**Density and lattice parameter a for a set of crystals of space group R-3c that contain fluorine**

Calculated density and lattice parameter a are tabulated for 6 crystals of space group R-3c that contain fluorine. Calculations were done with PET-OMat-S in UPET. Mean atomic masses are taken from the formulas, not from the calculations.

| crystal | density (g/cm³) | mean atomic mass (u) | a (Å) |
|---|---|---|---|
| ScF3 | 2.516 | 25 | 5.7506 |
| GaF3 | 4.223 | 32 | 5.1017 |
| AlF3 | 3.011 | 21 | 5.0441 |
| PdF3 | 4.911 | 41 | 5.1826 |
| KBe2BO3F2 | 2.277 | 17 | 4.4598 |
| InF3 | 4.409 | 43 | 5.5391 |

Where the lattice parameter a is larger, the mean atomic mass is usually higher as well. Compare ScF3 (lattice parameter a 5.7506 Å, mean atomic mass 25 u) with PdF3 (lattice parameter a 5.1826 Å, mean atomic mass 41 u). ScF3 has the larger lattice parameter a, yet the lower mean atomic mass. Going down a group in the series AlF3 5.0441 Å, GaF3 5.1017 Å, InF3 5.5391 Å, the lattice parameter a goes up at every step. The lattice parameter a ranges from 4.4598 Å for KBe2BO3F2 to 5.7506 Å for ScF3.